The table lists the minimum direct gaps of 10 crystals of four elements, calculated with PBE in FLEUR. Before these calculations, the geometries were relaxed with PBEsol. The mean atomic mass requires no calculation, since the formula alone fixes it.

| crystal | structure | minimum direct gap (eV) | mean atomic mass (u) |
|---|---|---|---|
| PbBiClO2 | Cmcm | 2.049 | 96.7 |
| RbLiIBr | R3m | 3.625 | 74.8 |
| Zn3Cd2Se2S3 | R3m | 0.873 | 67.5 |
| CsLiTa2O6 | Fm-3m | 2.187 | 59.8 |
| Ba2HfTiO6 | Fm-3m | 2.531 | 59.7 |
| AlGa2As2P | I-4m2 | 1.343 | 57.9 |
| SrCaSn2O6 | Fm-3m | 1.593 | 46.1 |
| SrLaAlO4 | I4mm | 3.321 | 45.4 |
| BaTi2SnO6 | Amm2 | 1.986 | 44.8 |
| Li2VSbO6 | R-3 | 2.017 | 28.3 |

No consistent trend links the mean atomic mass to the minimum direct gap here. PbBiClO2 and Li2VSbO6 are almost alike in minimum direct gap, at 2.049 eV and 2.017 eV, while their values of mean atomic mass, 96.7 u and 28.3 u, are well apart. The smallest minimum direct gap, 0.873 eV, belongs to Zn3Cd2Se2S3, and the largest, 3.625 eV, to RbLiIBr.